Mean nearest-neighbour distance and density across crystals with the rock-salt structure

Here are mean nearest-neighbour distance and density for 12 crystals with the rock-salt structure. None of these are measured. They were calculated with PBE in CP2K. Mean atomic mass comes from the formula alone. No calculation is needed.

```
crystal  mean nearest-neighbour distance (Å)  density (g/cm³)  mean atomic mass (u)
HfC                                    2.310             12.8                    95
HfAs                                   2.711             10.6                   127
YBi                                    3.178              7.7                   149
MoP                                    2.476              6.9                    63
SnO                                    2.575              6.5                    67
LaSb                                   3.280              6.1                   130
LaP                                    3.032              5.1                    85
CsF                                    3.083              4.3                    76
ScS                                    2.602              3.6                    39
AlP                                    2.538              2.9                    29
RbH                                    2.969              2.7                    43
RbCl                                   3.357              2.7                    60
```

Mean atomic mass and density tend to go together. Where the mean atomic mass is higher, the density is usually higher too. LaP and MoP are one exception. The mean atomic mass of LaP is higher (85 u against 63 u). But its density is lower (5.1 g/cm³ against 6.9 g/cm³). The volume per atom of LaP is 27.9 Å³. For MoP it is 15.2 Å³. This is why LaP is the less dense crystal, even with the heavier atoms. Density depends only on mass and volume per atom.